Computed minimum optical phonon frequency, formation energy, maximum zone-centre phonon frequency without LO shift and lattice parameter a of crystals of space group I-42m that contain tellurium

Here I collect 8 crystals of space group I-42m that contain tellurium and give their minimum optical phonon frequency, formation energy, maximum zone-centre phonon frequency without LO shift and lattice parameter a, each calculated with r2SCAN using the unnamed plane-wave code.

```
crystal     min. optical phonon at Γ (cm⁻¹)  formation energy (eV/atom)  max. phonon at Γ, no LO shift (cm⁻¹)   a (Å)
Mn2GaAgTe4                               38                      −0.454                                   197  6.3745
Cu2HgSnTe4                               36                      −0.191                                   187  6.2589
TiCu2HgTe4                               35                      −0.313                                   282  6.1523
AlAgHg2Te4                               23                      −0.317                                   295  6.4716
InAgHg2Te4                               23                      −0.287                                   161  6.5451
GaAgHg2Te4                               22                      −0.268                                   192  6.4624
TlAgHg2Te4                               21                      −0.183                                   139  6.5649
AlGaIn2Te4                              −34                      −0.412                                   315  8.5762
```

- A higher minimum optical phonon frequency usually goes with a smaller lattice parameter a here.
- Compare Mn2GaAgTe4 with TiCu2HgTe4. Although Mn2GaAgTe4 has the higher minimum optical phonon frequency, 38 cm⁻¹ against 35 cm⁻¹, its lattice parameter a of 6.3745 Å is larger than that of TiCu2HgTe4, 6.1523 Å.
- I find the largest lattice parameter a for AlGaIn2Te4, 8.5762 Å, and the smallest for TiCu2HgTe4, 6.1523 Å.
- The series AlAgHg2Te4 6.4716 Å, GaAgHg2Te4 6.4624 Å, InAgHg2Te4 6.5451 Å, TlAgHg2Te4 6.5649 Å differs in a single element, taken from successive rows of one group, yet the lattice parameter a does not move steadily one way.

Where you see a negative phonon frequency in the table, read it as an imaginary frequency. It shows that the structure is not stable in this form.